Crystals that contain gallium and their calculated band gaps

We calculate the band gaps of 11 crystals that contain gallium with PBE, using CP2K, and collect the values in the table below. We use crystal structures that were relaxed beforehand with r2SCAN. The formula fixes the mean atomic mass, so this column does not depend on the calculations.

```
crystal           mean atomic mass (u)  band gap (eV)
ScGaBN3 (P3m1)                    27.9          2.135
AlGa2N3 (C2/m)                    34.7          0.869
Ga2InBN4 (P3m1)                   40.1          0.902
YScGa6N8 (C2/m)                   41.5          0.000
Y2GaInS6 (P-6m2)                  55.5          0.231
Ga3AlAs4 (Amm2)                   67.0          0.697
Nb3Ga (Pm-3n)                     87.1          0.000
AlGa3Sb4 (Amm2)                   90.4          0.192
GaIn4Sb3As2 (Cm)                 104.4          0.000
HfGa2Ag (P4/mmm)                 106.5          0.000
GaAuTe2 (C2/m)                   130.5          0.000
```

The mean band gap is 0.976 eV among the 4 crystals that contain nitrogen and 0.160 eV among the others. On the whole, the band gap falls as the mean atomic mass rises, with some exceptions. The tendency does not hold for AlGa3Sb4 and YScGa6N8. With 90.4 u against 41.5 u, AlGa3Sb4 has the higher mean atomic mass, yet its band gap is larger: 0.192 eV against 0.000 eV. As is usual for PBE, the calculated band gaps fall short of measured ones.